Calculations with PBEsol in VASP gave the substitution energy and maximum gap near the Fermi level shown here. The table contains 11 point defects in crystals that contain silicon.

```
crystal    crystal structure                      defect  substitution energy (eV)  max. gap near the Fermi level (eV)
Si7Ge3                   R3m  As-doped, cell of 30 atoms                      0.54                                 0.3
SiGe                    Imm2  Sn-doped, cell of 30 atoms                      0.39                                 0.3
MgSiAs2                I-42d   S-doped, cell of 32 atoms                      0.01                                 1.0
SiGeSn2O8                 P2  Al-doped, cell of 48 atoms                     −1.61                                 2.1
SiPbC2                  P3m1  Ga-doped, cell of 36 atoms                      0.96                                 0.3
CaTiSiO5                C2/c  Na-doped, cell of 32 atoms                      5.05                                 2.7
HfSiC2                  P3m1  Ga-doped, cell of 36 atoms                      1.92                                 0.6
CaSiSnO5                C2/c  Ge-doped, cell of 32 atoms                      3.37                                 3.2
Si5Ge                   Pmma  As-doped, cell of 48 atoms                      0.40                                 0.3
Si5GeC6                 P3m1   N-doped, cell of 48 atoms                     −0.43                                 1.0
Si3Ge                     Cm  Sb-doped, cell of 24 atoms                      0.94                                 0.3
```

Knowing the maximum gap near the Fermi level of a crystal here gives no clear hint about its substitution energy. The highest substitution energy in the table belongs to Na-doped CaTiSiO5, at 5.05 eV. The lowest belongs to Al-doped SiGeSn2O8, at −1.61 eV. Only neutral defects are considered. Their energies assume exchange of atoms with the pure elements.